### Calculated lattice parameter a and density of crystals with the rock-salt structure

This entry collects lattice parameter a and density for 9 crystals with the rock-salt structure. The values come from BLYP calculations carried out in VASP. The mean atomic mass given for each crystal follows from its formula alone.

```
crystal	a (Å)	mean atomic mass (u)	density (g/cm³)
WC	4.44	98	14.8
CdO	4.85	64	7.5
NbCu	5.21	78	7.4
WGe	5.25	128	11.8
PtRh	5.27	149	13.5
KF	5.46	29	2.4
InP	5.69	73	5.3
SnSe	6.22	99	5.5
KI	7.34	83	2.8
```

The lattice parameter a ranges from 4.44 Å for WC to 7.34 Å for KI. The lattice parameter a and the density tend to move in opposite directions across the table. The tendency does not hold for PtRh and CdO. Although PtRh has a higher density (13.5 g/cm³, against 7.5 g/cm³ for CdO), its lattice parameter a of 5.27 Å is larger than the 4.85 Å of CdO.